Crystals of space group Cm: volume per atom, formation energy and density

We ran PET-MAD-S 1.6 calculations in UPET for 10 crystals of space group Cm. The table shows the resulting volume per atom, formation energy and density.

| crystal | volume per atom (Å³) | formation energy (eV/atom) | density (g/cm³) |
|---|---|---|---|
| Ge3Sn5 | 32.22 | 0.152 | 5.23 |
| Ge3Sb2Te3SeS2 | 28.85 | -0.090 | 5.17 |
| Cu2HgSiTe3Se | 26.66 | -0.121 | 6.37 |
| GeSnTe2 | 30.57 | -0.148 | 6.06 |
| GaIn3N4 | 14.45 | -0.219 | 6.75 |
| In4SbAs3 | 29.93 | -0.328 | 5.59 |
| AlIn5N6 | 14.60 | -0.337 | 6.50 |
| Ga5AsP4 | 20.71 | -0.501 | 4.39 |
| Y3Ga2InN6 | 12.76 | -1.013 | 6.56 |
| YSc2InN4 | 12.48 | -1.561 | 5.82 |

Of all entries, Ge3Sn5 has the highest formation energy, 0.152 eV/atom. YSc2InN4 has the lowest one, -1.561 eV/atom. Crystals with a higher formation energy mostly have a larger volume per atom as well. Ge3Sb2Te3SeS2 and GeSnTe2 go against this tendency. Ge3Sb2Te3SeS2 has the higher formation energy (-0.090 eV/atom against -0.148 eV/atom), but its volume per atom is smaller (28.85 Å³ against 30.57 Å³). The comparison of Cu2HgSiTe3Se with In4SbAs3 gives one more exception. Here Cu2HgSiTe3Se has the higher formation energy of the two, at -0.121 eV/atom compared with -0.328 eV/atom. But Cu2HgSiTe3Se has a smaller volume per atom, at 26.66 Å³ compared with 29.93 Å³ for In4SbAs3. Averaged over the 4 crystals that contain nitrogen, the formation energy is -0.782 eV/atom. For the rest it is -0.173 eV/atom.